For each of the 13 crystals that contain lutetium below, the minimum optical phonon frequency and maximum zone-centre phonon frequency without LO shift were calculated with SevenNet-0, using SevenNet 0.13.0.

| crystal | min. optical phonon at Γ (cm⁻¹) | max. phonon at Γ, no LO shift (cm⁻¹) |
|---|---|---|
| KCaLuH6 (P-6m2) | -679.85 | 1608.4 |
| La2LuY3O9 (Cm) | 59.60 | 571.8 |
| Lu2Zr2O7 (Fd-3m) | -34.83 | 767.6 |
| LiLuRhSb (F-43m) | 100.95 | 341.8 |
| LaLuSc2O6 (R32) | -158.29 | 664.8 |
| RbLuSe2 (R-3m) | 58.67 | 158.4 |
| Lu2AlFeO6 (I4/m) | -238.10 | 787.9 |
| LuYSc2O6 (P4/mmm) | -340.56 | 804.2 |
| LuTaN2F2 (P-4m2) | -101.59 | 605.4 |
| Lu2ScAlO6 (P4/mmm) | -262.12 | 843.3 |
| Lu2GaInO6 (P-6m2) | -40.74 | 659.8 |
| LuAlBi2O6 (P4/mmm) | -251.17 | 825.2 |
| LuTaS4 (P-4m2) | 76.06 | 374.3 |

The minimum optical phonon frequency is highest for LiLuRhSb, at 100.95 cm⁻¹, and lowest for KCaLuH6, at -679.85 cm⁻¹. Crystals with a higher minimum optical phonon frequency generally have a lower maximum zone-centre phonon frequency without LO shift, though not without exception. Compare Lu2Zr2O7 and LuTaN2F2: the minimum optical phonon frequency is higher for Lu2Zr2O7 (-34.83 cm⁻¹ as opposed to -101.59 cm⁻¹), yet the maximum zone-centre phonon frequency without LO shift of Lu2Zr2O7 is higher, at 767.6 cm⁻¹ against 605.4 cm⁻¹. In this table of phonon frequencies, negative entries represent imaginary frequencies and point to an instability of the structure in its present form.